## Crystals of three elements: band gap and Debye temperature

The table holds calculated band gap and Debye temperature. It covers 11 crystals of three elements. The method is LDA, and the program is VASP 6.6.1.

```
crystal   structure  band gap (eV)  elastic Debye temperature (K)
CaHfSi2        Amm2            0.0                         420.05
MgTiB4         Pmmm            0.0                        1171.74
Zn4TeO7       F-43m            0.0                         361.54
PbSnS2       P4/mmm            0.0                         258.16
Hf3TiN4       Pm-3m            0.0                         582.58
Ga3InAs4      P-43m            0.1                         308.14
Cu5AgCl6       P3m1            0.4                         188.18
MgZn2Se3       Imm2            1.6                         262.35
HfSiO4         Cmmm            1.8                         671.80
ZrHf3O8        P2/m            3.7                         507.86
Al5GaN6        P31m            4.0                         852.87
```

Knowing the band gap of a crystal here says little about its Debye temperature. The Debye temperature ranges from 188.18 K for Cu5AgCl6 to 1171.74 K for MgTiB4.

Expect the LDA band gaps to be somewhat low. Measured gaps are usually larger.